**Computed values of elastic constant C44 and elastic constant C11 across crystals of space group R-3m**

Calculations with rVV10 in the unnamed code were carried out for 11 crystals of space group R-3m. The table gives the resulting elastic constant C44 and elastic constant C11. Mean atomic masses are included for reference. They follow from the formula and are not outputs of the calculations.

<table>
<tr><th>crystal</th><th>mean atomic mass (u)</th><th>C44 (GPa)</th><th>C11 (GPa)</th></tr>
<tr><td>Zr3TiTe8</td><td>111.9</td><td>4</td><td>65.6</td></tr>
<tr><td>GeI2</td><td>108.8</td><td>6</td><td>38.2</td></tr>
<tr><td>MnCl2</td><td>41.9</td><td>6</td><td>65.1</td></tr>
<tr><td>ZnCl2</td><td>45.4</td><td>6</td><td>73.7</td></tr>
<tr><td>CoCl2</td><td>43.3</td><td>6</td><td>70.5</td></tr>
<tr><td>CdCl2</td><td>61.1</td><td>7</td><td>56.3</td></tr>
<tr><td>MgGa2Se4</td><td>68.5</td><td>11</td><td>78.2</td></tr>
<tr><td>Sc2GeTe4</td><td>96.1</td><td>15</td><td>71.9</td></tr>
<tr><td>La2SeCl2F2</td><td>66.5</td><td>16</td><td>126.7</td></tr>
<tr><td>PbBi2Te2S2</td><td>134.9</td><td>23</td><td>78.7</td></tr>
<tr><td>PbAs2Te2Se2</td><td>110.0</td><td>27</td><td>87.3</td></tr>
</table>

As a rule, the crystals whose elastic constant C11 is higher are also those whose elastic constant C44 is higher. The tendency is not without exceptions. The tendency does not hold for Zr3TiTe8 and GeI2: with 65.6 GPa the elastic constant C11 of Zr3TiTe8 is higher than the 38.2 GPa of GeI2, while the elastic constant C44 of Zr3TiTe8, 4 GPa, is lower than that of GeI2, 6 GPa. The tendency likewise fails for ZnCl2 relative to CdCl2. With values of 73.7 GPa and 56.3 GPa, the elastic constant C11 of ZnCl2 is higher, whereas its elastic constant C44 (6 GPa) is lower than that of CdCl2 (7 GPa). The 4 crystals that contain tellurium have a mean elastic constant C44 of 17 GPa, compared with 8 GPa for the remaining ones. No crystal in the table exceeds the elastic constant C44 of PbAs2Te2Se2, which is 27 GPa, and none falls below that of Zr3TiTe8, which is 4 GPa. MgGa2Se4 and PbBi2Te2S2 differ little in elastic constant C11, with 78.2 GPa and 78.7 GPa respectively, but considerably in elastic constant C44, with 11 GPa and 23 GPa.